For 13 hydrogen interstitials the calculated maximum shift of a host atom and defect formation energy are given below. The calculations used PBE and were run in Quantum ESPRESSO.

| crystal | crystal structure | defect | max. shift of a host atom (Å) | defect formation energy (eV) |
|---|---|---|---|---|
| FeNiF4 | Cmmm | H interstitial, cell of 25 atoms | 0.54 | 1.546 |
| GaAlP2 | P-4m2 | H interstitial, cell of 33 atoms | 0.46 | 1.885 |
| Sc2AlN3 | P2/m | H interstitial, cell of 25 atoms | 0.42 | 1.157 |
| BaTiO3 | Amm2 | H interstitial, cell of 31 atoms | 0.32 | 1.172 |
| W2MoSi6 | C222 | H interstitial, cell of 37 atoms | 0.16 | 2.124 |
| LiNbO2 | P6_3/mmc | H interstitial, +1% biaxial strain in the (0001) plane, cell of 33 atoms | 0.12 | 2.354 |
| Zr2HfCN2 | P3m1 | H interstitial, cell of 25 atoms | 0.10 | 1.403 |
| VPt3 | Cu3Au type | H interstitial, cell of 33 atoms | 0.08 | 0.682 |
| Nb2AlC | P6_3/mmc | H interstitial, cell of 33 atoms | 0.08 | 0.158 |
| Nb | bcc | H interstitial, cell of 33 atoms | 0.07 | -0.428 |
| Ti | hcp | H interstitial, cell of 37 atoms | 0.04 | -0.435 |
| Ti2N | I4_1/amd | H interstitial, cell of 31 atoms | 0.02 | -0.578 |
| Pd | fcc | H interstitial, cell of 28 atoms | 0.02 | -0.120 |

Broadly, a higher defect formation energy comes with a larger maximum shift of a host atom in this table, although the pattern is not strict. The H interstitial in LiNbO2 and the H interstitial in FeNiF4 go against this tendency. The H interstitial in LiNbO2 has the higher defect formation energy (2.354 eV against 1.546 eV), yet its maximum shift of a host atom is smaller (0.12 Å against 0.54 Å). The highest defect formation energy in the table belongs to the H interstitial in LiNbO2 (2.354 eV), the lowest to the H interstitial in Ti2N (-0.578 eV). Here the defects carry no charge, and the energies assume that atoms are exchanged with the pure elements.